### Calculated distance to the site's neighbours and change in volume per atom for point defects in crystals that contain phosphorus

For 8 point defects in crystals that contain phosphorus, distance to the site's neighbours and change in volume per atom were calculated with PET-OMat-S, using UPET 0.3.1. The results are collected below.

```
crystal,crystal structure,defect,mean distance to neighbours (Å),change in volume (%)
AlP,zinc blende,12.5% Br,2.99,4.0
GaP,zinc blende,"Cd-doped, cell of 32 atoms",2.53,1.5
TaNbP2,Imm2,"20% Hf, −2% biaxial strain in the (001) plane",2.56,0.9
AlInAsP,Pmm2,12.5% S,2.57,-0.5
Ca2PI,R-3m,14.3% Se,3.18,-2.4
BP,R-3m,12.5% Ge,2.09,2.6
Al5GaP6,C222,10% Si,2.31,-1.2
GaAlP2,Cm,8.33% Sn,2.59,3.3
```

No crystal in the table exceeds the distance to the site's neighbours of Ca2PI with 14.3% Se, 3.18 Å, and none falls below that of BP with 12.5% Ge, 2.09 Å. Across these crystals, the change in volume per atom varies without a clear dependence on the distance to the site's neighbours. AlInAsP with 12.5% S and GaAlP2 with 8.33% Sn have nearly the same distance to the site's neighbours (2.57 Å and 2.59 Å) but clearly different changes in volume per atom (-0.5 % and 3.3 %).